**Results for gallium-doped crystals: change in volume per atom, substitution energy and distance to the site's neighbours**

This entry gives the calculated change in volume per atom, substitution energy and distance to the site's neighbours for 15 gallium-doped crystals, obtained with MACE-MPA-0 in MACE.

| crystal | crystal structure | defect | change in volume (%) | substitution energy (eV) | mean distance to neighbours (Å) |
|---|---|---|---|---|---|
| HfSiO4 | Cmmm | Ga-doped, cell of 24 atoms | 3.7 | 2.79 | 2.04 |
| Sn5C3 | P-43m | Ga-doped, cell of 32 atoms | −1.8 | −0.88 | 2.54 |
| Si2GeSnC2 | P3m1 | Ga-doped, cell of 54 atoms | −1.0 | −0.06 | 2.45 |
| CdS | wurtzite | Ga-doped, cell of 36 atoms | −1.4 | 0.19 | 2.35 |
| LaRhSi | P2_13 | Ga-doped, cell of 24 atoms | 0.6 | 0.71 | 2.45 |
| Rb4Ni3Pd3S8 | C2 | Ga-doped, cell of 36 atoms | 1.5 | 0.32 | 2.38 |
| Al3Pt2 | P-3m1 | Ga-doped, cell of 30 atoms | 0.2 | 0.61 | 2.83 |
| ZrAl3 | I4/mmm | Ga-doped, cell of 32 atoms | 0.0 | −0.01 | 2.90 |
| MnSiN2 | Pna2_1 | Ga-doped, cell of 32 atoms | 0.9 | 2.10 | 1.94 |
| InSb | zinc blende | Ga-doped, cell of 32 atoms | −1.2 | −0.07 | 2.71 |
| Ti3Si3N8 | P-6 | Ga-doped, cell of 28 atoms | 0.5 | 2.50 | 1.93 |
| Si7Ge | P2_1/m | Ga-doped, cell of 32 atoms | 0.7 | 0.33 | 2.39 |
| Y2Si2O7 | C2/m | Ga-doped, cell of 33 atoms | 2.5 | 4.37 | 1.84 |
| Ba5Sn3 | I4/mcm | Ga-doped, cell of 32 atoms | 0.4 | 1.21 | 3.69 |
| AuSb2 | Pa-3 | Ga-doped, cell of 24 atoms | 0.0 | 0.51 | 2.84 |

No crystal here exceeds Ga-doped HfSiO4 in change in volume per atom (3.7 %), and none falls below Ga-doped Sn5C3 (−1.8 %). In most pairs of crystals, the one with the larger change in volume per atom also has the higher substitution energy. Ga-doped Rb4Ni3Pd3S8 runs against this trend. Its change in volume per atom is larger than that of Ga-doped Ba5Sn3 (1.5 % against 0.4 %), yet its substitution energy is lower (0.32 eV against 1.21 eV). A mean change in volume per atom of −0.8 % holds for the 3 crystals that contain tin, against 0.7 % for the rest.

These energies describe neutral defects. The pure elements serve as the source and sink for exchanged atoms.